Calculated minimum direct gap, density and volume per atom for 11 crystals that contain mercury. Method: vdW-DF-C09. Code: SIESTA.

| crystal | structure | minimum direct gap (eV) | density (g/cm³) | volume per atom (Å³) |
|---|---|---|---|---|
| MgHgO2 | R-3m | 2.195 | 7.9 | 13.42 |
| SrHgO2 | R-3m | 2.824 | 6.8 | 19.47 |
| HgPbO2 | R-3m | 1.688 | 9.1 | 20.08 |
| BaHgO2 | R-3m | 2.965 | 6.8 | 22.74 |
| ZnHgSeS | P3m1 | 0.511 | 6.5 | 24.21 |
| HgCl2 | R-3m | 2.423 | 6.1 | 24.63 |
| MgHgSe2 | R3m | 0.384 | 5.7 | 27.92 |
| Cd4HgSe5 | Cm | 0.303 | 6.2 | 28.05 |
| Cd4HgTe5 | Cm | 0.467 | 6.3 | 33.90 |
| Cs2HgSe | Heusler | 2.042 | 6.3 | 36.02 |
| Cs2HgTe | Heusler | 2.206 | 6.1 | 40.49 |

As density goes up, volume per atom mostly goes down. A few rows do not fit. One case that does not fit: Cd4HgTe5 against HgCl2. The density of Cd4HgTe5 is higher (6.3 g/cm³ against 6.1 g/cm³). Its volume per atom is larger (33.90 Å³ against 24.63 Å³). The atoms of Cd4HgTe5 are heavier on average than those of HgCl2: 128.82 u against 90.50 u. That is why Cd4HgTe5 is denser even with the larger volume per atom. Density is mean atomic mass over volume per atom. The density of HgPbO2 is the highest here, 9.1 g/cm³. That of MgHgSe2 is the lowest, 5.7 g/cm³.